## Films with (100) faces: surface energy and mean nearest-neighbour distance

Below are 8 films with (100) faces. For each one the surface energy and mean nearest-neighbour distance were calculated with MEAM, using LAMMPS.

```
crystal     crystal structure    film  surface energy (J/m²)  mean nearest-neighbour distance (Å)
Li4Mg(100)               C2/m  13.7 Å                   0.42                               2.8569
CoCu4(100)               C2/m  11.0 Å                   1.44                               2.5078
Fe4Ni(100)               C2/m  17.5 Å                   2.34                               2.4394
CoCu(100)                C2/m  14.4 Å                   1.49                               2.5018
Al5Ni(100)               C2/m  20.0 Å                   0.65                               2.6717
TiAl3(100)             I4/mmm   5.8 Å                   1.50                               2.8151
FeCo(100)                Cmmm   4.2 Å                   2.48                               2.4034
Ni2Pt(100)               Immm   5.3 Å                   2.15                               2.4676
```

Crystals with a higher surface energy mostly have a smaller mean nearest-neighbour distance. Not every pair follows the trend. Take TiAl3(100) and CoCu4(100), with a surface energy of 1.50 J/m² and 1.44 J/m². The mean nearest-neighbour distance values are 2.8151 Å and 2.5078 Å. So the mean nearest-neighbour distance of TiAl3(100) is larger, against the trend.